The formation energy, Young's modulus and Poisson's ratio of crystals that contain antimony

Below are 11 crystals that contain antimony with their formation energy, Young's modulus and Poisson's ratio. Every value comes from a PET-OMat-S calculation in UPET 0.3.1.

| crystal | structure | formation energy (eV/atom) | Young's modulus (GPa) | Poisson's ratio |
|---|---|---|---|---|
| BiSb3Te3Se3 | Cm | -0.2190 | 32.69 | 0.1734 |
| AgAu2Sb | P-6m2 | 0.0225 | 31.06 | 0.4387 |
| Fe2SbAsS2 | P2_1 | -0.3847 | 237.20 | 0.2413 |
| BiSb3 | Fm-3m | 0.2595 | 26.54 | 0.4211 |
| Cd4Sb6ICl | C2 | -0.2494 | 28.76 | 0.2695 |
| Zr4Co4BiSb3 | P-43m | -0.6694 | 190.98 | 0.2273 |
| Al2SbP | Pmm2 | -0.3310 | 87.92 | 0.2607 |
| V2MnCoSb2 | R3m | -0.1557 | 155.16 | 0.2827 |
| Mn2NiPdSb2 | R3m | -0.2353 | 109.20 | 0.3277 |
| Ni2CuSb | Heusler | -0.0828 | 72.98 | 0.4170 |
| Al2SbAs | Pmm2 | -0.2882 | 83.40 | 0.2532 |

Of all entries, BiSb3 shows the highest formation energy and Zr4Co4BiSb3 the lowest formation energy. Crystals with a higher Poisson's ratio mostly have a higher formation energy as well. Al2SbP and BiSb3Te3Se3 go against the tendency. With 0.2607 against 0.1734, the Poisson's ratio of Al2SbP is higher, while its formation energy, -0.3310 eV/atom, is lower than that of BiSb3Te3Se3, -0.2190 eV/atom.